The table lists the net spin moments per atom of 10 crystals of space group R-3m, calculated with PBE+U in VASP. No calculation enters the mean atomic mass, which the formula alone fixes.

| crystal | net moment per atom (μB) | mean atomic mass (u) |
|---|---|---|
| Na2Li3CrF8 | 0.21 | 19.34 |
| Na2CaCo2F8 | 0.46 | 27.38 |
| K2Mn3CuF12 | 0.67 | 29.70 |
| CaMn3NiO8 | 0.85 | 30.12 |
| Li2Ni3TeO8 | 0.29 | 31.83 |
| SrCr3NiO8 | 0.61 | 33.10 |
| Fe3Co3O8 | 0.64 | 33.74 |
| Y4TiMn3O14 | 0.41 | 36.01 |
| Na4Co3BiO8 | 0.50 | 37.86 |
| Cs4Mg3MnF12 | 0.25 | 44.37 |

The net spin moment per atom ranges from 0.21 μB for Na2Li3CrF8 to 0.85 μB for CaMn3NiO8. Sorting by the mean atomic mass leaves the net spin moment per atom without a clear pattern.